## Computed density of states near the Fermi level, formation energy and volume per atom for a set of crystals of two elements

For 16 crystals of two elements, we report the density of states near the Fermi level, formation energy and volume per atom as obtained from calculations with vdW-DF-cx, run in SIESTA. The column with the mean atomic mass is taken from the formula of each crystal rather than from the calculations.

| crystal | DOS within 0.2 eV of the Fermi level (states/eV per atom) | formation energy (eV/atom) | volume per atom (Å³) | mean atomic mass (u) |
|---|---|---|---|---|
| SrAl2 (cubic Laves) | 0.487 | -0.3679 | 23.2 | 47.19 |
| CuAg (CsCl type) | 0.304 | 0.1226 | 14.3 | 85.71 |
| NaAg2 (cubic Laves) | 0.273 | -0.0353 | 20.5 | 79.58 |
| Cu2Pt (P-3m1) | 0.344 | -0.0850 | 13.0 | 107.39 |
| TiRu (CsCl type) | 0.262 | -0.7928 | 14.3 | 74.47 |
| VSi2 (I4/mmm) | 0.406 | -0.4661 | 12.8 | 35.70 |
| FePd3 (Cu3Au type) | 0.848 | -0.0893 | 14.1 | 93.78 |
| LaAl2 (cubic Laves) | 0.649 | -0.5027 | 22.1 | 64.29 |
| Co7Pd (Fmmm) | 1.121 | 0.0686 | 11.1 | 64.87 |
| CuIr (P4/mmm) | 1.531 | 0.2800 | 13.1 | 127.88 |
| VSi2 (P6_222) | 0.580 | -0.5330 | 12.7 | 35.70 |
| PtGe (wurtzite) | 0.424 | -0.1275 | 17.0 | 133.86 |
| CuAu (CsCl type) | 0.296 | -0.0461 | 14.5 | 130.26 |
| Mg7Al (P-6m2) | 0.410 | 0.0099 | 22.0 | 24.64 |
| InSe (NiAs type) | 0.332 | -0.4684 | 25.8 | 96.90 |
| Mg7Sn (P-6m2) | 0.454 | -0.0593 | 23.0 | 36.11 |

Of all entries, CuIr has the highest formation energy, at 0.2800 eV/atom, while TiRu has the lowest formation energy, at -0.7928 eV/atom. In this table, the mean atomic mass and the formation energy show no clear relation to each other. The mean atomic mass hardly separates VSi2 (P6_222) (35.70 u) from Mg7Sn (36.11 u), while the formation energy does: -0.5330 eV/atom against -0.0593 eV/atom.